**Table of mean nearest-neighbour distance and band gap for crystals that contain rubidium**

This table gives mean nearest-neighbour distance and band gap for 7 crystals that contain rubidium. The values are not measured. They were calculated with optB88-vdW, using CP2K 2026.2.

```
crystal               mean nearest-neighbour distance (Å)  band gap (eV)
Rb2Sn2O3 (R-3m)                                    2.3855           1.18
Rb2O (antifluorite)                                2.9362           1.53
Rb2Se (antifluorite)                               3.4838           1.64
Rb2S (antifluorite)                                3.3573           1.86
RbNbO3 (Amm2)                                      2.0937           2.22
RbLaS2 (R-3m)                                      3.0363           2.41
RbLaO2 (R-3m)                                      2.6084           3.37
```

For these crystals, the band gap and the mean nearest-neighbour distance are not related in any obvious way.